For 8 sheets that contain sulfur, the band gap and ionisation energy were calculated with PBEsol+D3(BJ) in GPAW 26.7.0. The results follow. The geometries come from an earlier relaxation with PBE+D3(BJ).

```json
[
  {"crystal": "As2S3", "form": "single layer", "band gap (eV)": 2.154, "ionisation energy (eV)": 5.393},
  {"crystal": "Sb4Se3S3", "form": "2 layers", "band gap (eV)": 0.292, "ionisation energy (eV)": 5.403},
  {"crystal": "Ga2SeS", "form": "2 layers", "band gap (eV)": 1.676, "ionisation energy (eV)": 5.726},
  {"crystal": "Bi2Se2S", "form": "single layer", "band gap (eV)": 0.965, "ionisation energy (eV)": 5.812},
  {"crystal": "Sb2S3", "form": "single layer", "band gap (eV)": 1.289, "ionisation energy (eV)": 6.003},
  {"crystal": "ZnPS3", "form": "2 layers", "band gap (eV)": 2.063, "ionisation energy (eV)": 6.005},
  {"crystal": "InS", "form": "parallel, S over S", "band gap (eV)": 1.449, "ionisation energy (eV)": 6.101},
  {"crystal": "SnS2", "form": "4 layers", "band gap (eV)": 1.313, "ionisation energy (eV)": 6.500}
]
```

At the two ends of the range in ionisation energy stand SnS2, with 6.500 eV, and As2S3, with 5.393 eV. Within this set, the ionisation energy does not follow the band gap in any recognizable way. For the 3 entries that contain selenium, the mean ionisation energy comes to 5.647 eV. For the rest it is 6.000 eV.